# Crystals that contain gold compared by density of states near the Fermi level and density

We take 8 crystals that contain gold and compare their density of states near the Fermi level and density, calculated with PBE using SIESTA. The mean atomic mass column comes from the formula alone, not from the calculations.

| crystal | mean atomic mass (u) | DOS within 0.2 eV of the Fermi level (states/eV per atom) | density (g/cm³) |
|---|---|---|---|
| AuPt2Sn (Heusler) | 176 | 0.466 | 16.49 |
| La2AgAu4Pb (R-3m) | 173 | 0.389 | 12.22 |
| La2AlAgAu4 (R-3m) | 150 | 0.518 | 11.16 |
| CuAu3I4 (R-3m) | 145 | 0.398 | 9.09 |
| Ag2Au (I4/mmm) | 138 | 0.261 | 12.79 |
| CdAg2Au (P3m1) | 131 | 0.294 | 11.86 |
| Zn2AuPtGe2 (R3m) | 111 | 0.344 | 9.74 |
| Au2As2TeSe2S3 (Cm) | 93 | 0.399 | 5.52 |

AuPt2Sn has the highest density in the table, 16.49 g/cm³, while Au2As2TeSe2S3 has the lowest, 5.52 g/cm³. Crystals with a higher mean atomic mass tend to have a higher density as well, though not in every case.

The trend fails for La2AlAgAu4 and Ag2Au. La2AlAgAu4 leads in mean atomic mass, 150 u to 138 u, and yet its density of 11.16 g/cm³ is lower than the 12.79 g/cm³ of Ag2Au. The volume per atom decides it here. For La2AlAgAu4 it is 22.3 Å³, for Ag2Au only 17.9 Å³. Since density is the mean atomic mass divided by that volume, La2AlAgAu4 ends up less dense even though its atoms are heavier.

Whether all of these crystals can be made is not something these calculations show. Some exist only on paper so far.